For 9 films with (11-20) faces I calculated the band gap and electron affinity with PBE in CP2K. The results are in the table that follows.

```
crystal,crystal structure,film,band gap (eV),electron affinity (eV)
Ga3Sb2As(11-20),P3m1,6.4 Å,0.222,4.5
Zr2Rh2BiSb(11-20),R3m,9.0 Å,0.232,3.8
GaAlP2(11-20),R3m,5.8 Å,0.548,5.1
AlGa2In2P5(11-20),R3m,6.0 Å,0.660,4.8
Si3Ge2Sn2C3(11-20),R3m,3.6 Å,0.741,4.2
Ge3Sn(11-20),P3m1,"6.3 Å, H-capped",1.668,3.4
ScAlN2(11-20),P3m1,5.0 Å,1.718,2.5
CdZnS2(11-20),R3m,8.0 Å,1.932,4.1
LaLu2ScO6(11-20),–,"8 Å, Sc at the surface",2.651,2.2
```

Crystals with a larger electron affinity tend to have a smaller band gap, though not in every case. I find that GaAlP2(11-20) and Ga3Sb2As(11-20) break the tendency. GaAlP2(11-20) has the larger electron affinity (5.1 eV to 4.5 eV), while its band gap, 0.548 eV, is larger than that of Ga3Sb2As(11-20), 0.222 eV. I find the largest electron affinity for GaAlP2(11-20), 5.1 eV, and the smallest electron affinity for LaLu2ScO6(11-20), 2.2 eV.